## Density, mean nearest-neighbour distance and maximum zone-centre phonon frequency without LO shift calculated for crystals of space group I4_1/amd

For 8 crystals of space group I4_1/amd, the density, mean nearest-neighbour distance and maximum zone-centre phonon frequency without LO shift were calculated with MACE-MPA-0 using MACE, and the results are collected in the table.

| crystal | density (g/cm³) | mean nearest-neighbour distance (Å) | max. phonon at Γ, no LO shift (cm⁻¹) |
|---|---|---|---|
| ThGa2 | 9.19 | 2.72 | 257.11 |
| ZnAu2O4 | 8.43 | 2.02 | 610.86 |
| In | 6.76 | 3.08 | 108.67 |
| MgWO4 | 5.63 | 1.85 | 948.54 |
| NaScO2 | 3.54 | 2.14 | 452.12 |
| BaLi4N2 | 3.02 | 2.10 | 630.90 |
| SrLi4N2 | 2.44 | 2.06 | 694.52 |
| CaLi4N2 | 1.77 | 2.02 | 764.27 |

MgWO4 gave the highest maximum zone-centre phonon frequency without LO shift of all the crystals listed (948.54 cm⁻¹), and In gave the lowest maximum zone-centre phonon frequency without LO shift (108.67 cm⁻¹). A larger mean nearest-neighbour distance tended to go with a lower maximum zone-centre phonon frequency without LO shift in this set. Comparing SrLi4N2 with ZnAu2O4 went against the tendency: the mean nearest-neighbour distance of SrLi4N2 was larger (2.06 Å against 2.02 Å), yet its maximum zone-centre phonon frequency without LO shift was higher (694.52 cm⁻¹ against 610.86 cm⁻¹). Along the series CaLi4N2 764.27 cm⁻¹, SrLi4N2 694.52 cm⁻¹, BaLi4N2 630.90 cm⁻¹, in which one element moved down its group while the rest stayed the same, every step lowered the maximum zone-centre phonon frequency without LO shift.